# Crystals that contain germanium: band gaps

Below are band gaps of 15 crystals that contain germanium, calculated with RPBE using GPAW 26.7.0. Before these calculations, all structures had been relaxed with LDA. Only the mean atomic mass is not calculated. It is fixed by the formula.

```
crystal	structure	mean atomic mass (u)	band gap (eV)
Si2GeO6	C2	25.0	5.14
Mg2TiGeO6	R3	26.5	3.37
SiGeO4	P-6m2	27.5	4.48
MgGeO3	R-3	29.0	4.27
MnGeO4	Cmmm	31.9	0.15
MgGe2O4	Imma	33.4	1.21
YNbSiGeO8	I-4m2	34.2	3.07
ZrTiGe2O6	P4mm	38.0	1.46
ZrCo6Si5Ge	P6mm	50.6	0.00
ZrCo6Si4Ge2	P3m1	54.0	0.00
ZrCo6Si2Ge4	P-6m2	60.9	0.00
MnGe	P2_13	63.8	0.00
ZrCo6Ge6	P6/mmm	67.7	0.00
GeSb2Te4	I-4m2	118.1	0.00
GeBi2Te4	I-4m2	143.0	0.00
```

Averaged over the 8 crystals that contain oxygen, the band gap is 2.89 eV. The remaining crystals average 0.00 eV. As a rule, the entries with a larger band gap are those with a lower mean atomic mass. Compare YNbSiGeO8 with MnGeO4. YNbSiGeO8 has the larger band gap, 3.07 eV against 0.15 eV, and still its mean atomic mass of 34.2 u is higher than the 31.9 u of MnGeO4.